The band gap on the k-point mesh, formation energy and net spin moment per atom were calculated for 10 crystals of space group C2/m. The method is PBE+U. The program is VASP. Zero stands for any gap under 0.1 eV. Note on the mean atomic mass: it is taken from the formula. It was not calculated.

```
crystal      gap on the k-point mesh (eV)  formation energy (eV/atom)  net moment per atom (μB)  mean atomic mass (u)
Ba2Ca2MnF10                           4.5                       -3.90                      0.00                    40
LiTiVO4                               1.2                       -2.95                      0.00                    24
K2Ta4Ni2O13                           3.1                       -2.82                      0.19                    54
Li3CrP2O8                             2.6                       -2.68                      0.21                    19
Na2V9O19                              0.0                       -2.41                      0.30                    27
Li3NbFe4O8                            2.1                       -2.07                      0.00                    29
Li2Cr2TeO6                            1.1                       -1.93                      0.00                    31
RbLiMnO2                              2.0                       -1.84                      0.00                    36
V2CrTl3O6                             0.0                       -1.77                      0.57                    72
V2Ag3SbO6                             0.0                       -1.51                      0.00                    54
```

The 4 crystals that contain vanadium have a mean band gap on the k-point mesh of 0.3 eV. The others have a mean of 2.6 eV. The band gap on the k-point mesh and the formation energy tend to move in opposite directions. A larger band gap on the k-point mesh mostly goes with a lower formation energy. The tendency does not hold for RbLiMnO2 and Na2V9O19. The band gap on the k-point mesh of RbLiMnO2 is larger (2.0 eV, against 0.0 eV for Na2V9O19). Its formation energy is higher (-1.84 eV/atom, against -2.41 eV/atom).